Using SevenNet 0.13.0 with SevenNet-0+D3(BJ), we obtained the defect formation energy and outward shift of the neighbours of 19 point defects in crystals that contain titanium, listed below.

\begin{tabular}{lrrrr}
\hline
crystal & crystal structure & defect & defect formation energy (eV) & mean outward shift of neighbours (Å) \\
\hline
HfTiO4 & Cm & Hf vacancy (site 2 of 2), cell of 35 atoms & 16.431 & 0.11 \\
Ba2TiSnO6 & Fm-3m & Ba vacancy, cell of 29 atoms & 8.997 & 0.04 \\
Ba2HfTiO6 & Fm-3m & Ba vacancy, cell of 29 atoms & 8.916 & 0.04 \\
PbTiO3 & P4mm & Pb-on-Ti antisite, cell of 30 atoms & 7.665 & 0.14 \\
Mg4HfTiO8 & P222\_1 & O vacancy (site 1 of 4), cell of 27 atoms & 7.369 & 0.00 \\
Zr3TiO8 & Immm & O vacancy (site 2 of 3), cell of 35 atoms & 5.627 & 0.14 \\
Ba3ZrTi2O9 & Cmm2 & O vacancy (next to 1 Ti and 1 Zr), cell of 29 atoms & 5.622 & 0.14 \\
ZrTiPb2O6 & Amm2 & O vacancy (next to 2 Zr), cell of 29 atoms & 5.169 & -0.04 \\
BaSrTi2O6 & P4mm & O vacancy (site 4 of 4), cell of 29 atoms & 5.077 & 0.13 \\
Ti3N2O3 & Cmcm & O vacancy (3-fold site), cell of 47 atoms & 5.001 & 0.22 \\
TiGeO4 & Cmmm & O vacancy (next to 1 Ge and 2 Ti), cell of 23 atoms & 4.745 & -0.16 \\
TiSiN2O & Cc & N vacancy (next to 2 Si and 1 Ti), cell of 29 atoms & 4.366 & -0.20 \\
La4Ti3O12 & R-3 & Ti-on-La antisite (9-fold site), cell of 38 atoms & 3.123 & -0.13 \\
TiSnS4 & P-3m1 & S vacancy (next to 3 Ti), cell of 23 atoms & 2.064 & 0.25 \\
TiSn2Se2S4 & P3m1 & Se vacancy (next to 3 Ti), cell of 35 atoms & 1.911 & 0.27 \\
TiSnSe4 & P3m1 & Se-on-Sn antisite, cell of 24 atoms & 1.620 & -0.04 \\
HfTiS4 & P-3m1 & Ti-on-Hf antisite, cell of 24 atoms & 0.839 & -0.07 \\
TiS3 & – & S vacancy (3-fold site), sheet, cell of 31 atoms & 0.644 & -1.01 \\
TiSiO4 & Cmmm & Ti-on-Si antisite, cell of 24 atoms & -0.525 & 0.12 \\
\hline
\end{tabular}

The Se vacancy in TiSn2Se2S4 shows the largest outward shift of the neighbours in the table, at 0.27 Å, while the S vacancy in TiS3 shows the smallest, at -1.01 Å. We find no clear connection between the defect formation energy and the outward shift of the neighbours in this set.

We consider neutral defects only, and their energies assume atoms are exchanged with the pure elements.